Calculated mean nearest-neighbour distance and electron affinity of films that contain gallium

Listed below are 12 films that contain gallium, each with its mean nearest-neighbour distance and electron affinity as calculated with PBEsol in the unnamed plane-wave code.

```
crystal                 crystal structure                     film  mean nearest-neighbour distance (Å)  electron affinity (eV)
Ga2CO(11-20)                          R3m                    8.2 Å                                1.917                   4.938
Ga5SbAs4(010)                          Cm                    6.1 Å                                2.463                   4.825
GaCuO2(100)                        Pna2_1                   13.3 Å                                1.862                   4.820
GaAg2BS4(100)                         I-4                   11.0 Å                                2.108                   4.805
AlGa3As2P2(010)                        Cm                    9.8 Å                                2.365                   4.459
Al2GaAs2P(11-20)                     P3m1                    7.9 Å                                2.386                   4.300
Ga10Hg5Te4Se6(010)                      –   9 Å, Te at the surface                                2.589                   4.216
Sc2GaInN4(010)                     P2_1/m                    4.7 Å                                1.991                   4.165
GaN(10-10)                              –  14 Å, Ga at the surface                                1.902                   4.133
Al2Ga2In2Sb3As3(10-10)                  –   7 Å, Sb at the surface                                2.530                   3.910
AlGa4P2N3(11-20)                      R3m                    3.4 Å                                1.958                   3.436
ScGaCu2O4(11-20)                    P-3m1                    7.7 Å                                1.864                   3.434
```

The electron affinity ranges from 3.434 eV for ScGaCu2O4(11-20) to 4.938 eV for Ga2CO(11-20). Here the electron affinity and the mean nearest-neighbour distance appear to vary independently of each other. For Ga5SbAs4(010) and GaCuO2(100), the electron affinity is close (4.825 eV and 4.820 eV), whereas the mean nearest-neighbour distance is not (2.463 Å and 1.862 Å). For the 3 crystals that contain nitrogen, the electron affinity averages 3.911 eV, whereas the other crystals average 4.412 eV.